The following table holds density, band gap and volume per atom of 7 crystals of space group P321 that contain oxygen, as computed with LDA in VASP 6.6.1. The column of mean atomic mass comes from the chemical formula alone.

| crystal | density (g/cm³) | band gap (eV) | volume per atom (Å³) | mean atomic mass (u) |
|---|---|---|---|---|
| ZrSiO4 | 2.54 | 4.5 | 19.975 | 30.55 |
| SnSiO4 | 3.04 | 2.2 | 19.168 | 35.13 |
| TiSiO4 | 2.10 | 3.6 | 18.424 | 23.32 |
| SiGeO4 | 2.75 | 3.6 | 16.558 | 27.45 |
| Ba3TaGa3Si2O14 | 5.64 | 3.9 | 13.846 | 47.06 |
| Ba3NbGa3Si2O14 | 5.19 | 3.6 | 13.833 | 43.23 |
| Ba3VGa3Si2O14 | 5.13 | 1.9 | 13.407 | 41.40 |

The volume per atom and the density tend to move in opposite directions: a larger volume per atom usually comes with a lower density. Compare Ba3TaGa3Si2O14 with Ba3VGa3Si2O14: the volume per atom of Ba3TaGa3Si2O14 is larger (13.846 Å³ against 13.407 Å³), and still its density is higher, at 5.64 g/cm³ against 5.13 g/cm³.

The heavier atoms explain why Ba3TaGa3Si2O14 is denser than Ba3VGa3Si2O14 despite its larger volume per atom. The mean atomic mass is 47.06 u for Ba3TaGa3Si2O14 and 41.40 u for Ba3VGa3Si2O14, and density equals mean atomic mass over volume per atom. Down one group of the periodic table the volume per atom increases step by step: Ba3VGa3Si2O14 13.407 Å³, Ba3NbGa3Si2O14 13.833 Å³, Ba3TaGa3Si2O14 13.846 Å³.